For 10 crystals of space group P3m1, we calculated the densities of states near the Fermi level using SCAN as implemented in VASP, and the results are collected here. All structures had been relaxed with PBE before these calculations. The mean atomic mass is set by the formula, not by the calculations.

| crystal | DOS within 0.2 eV of the Fermi level (states/eV per atom) | mean atomic mass (u) |
|---|---|---|
| GaTlBi2 | 0.202 | 173.0 |
| GaAuBi2 | 0.482 | 171.2 |
| Ge2SnPb3C2 | 0.341 | 113.7 |
| HfTa2NbN4 | 0.389 | 86.2 |
| Ta2Nb2CN3 | 0.249 | 75.2 |
| HfTi2CN2 | 0.355 | 52.4 |
| Ga2PN | 0.071 | 46.1 |
| Al2Ga2SbN3 | 0.155 | 44.6 |
| Al2Ga2AsN3 | 0.153 | 38.8 |
| Al2Ga2PN3 | 0.047 | 33.3 |

At the two ends of the density of states near the Fermi level range sit GaAuBi2, with 0.482 states/eV per atom, and Al2Ga2PN3, with 0.047 states/eV per atom. Crystals with a higher density of states near the Fermi level tend to have a higher mean atomic mass as well. Compare HfTa2NbN4 and GaTlBi2: the density of states near the Fermi level is higher for HfTa2NbN4 (0.389 states/eV per atom against 0.202 states/eV per atom), while the mean atomic mass of HfTa2NbN4 is lower (86.2 u against 173.0 u).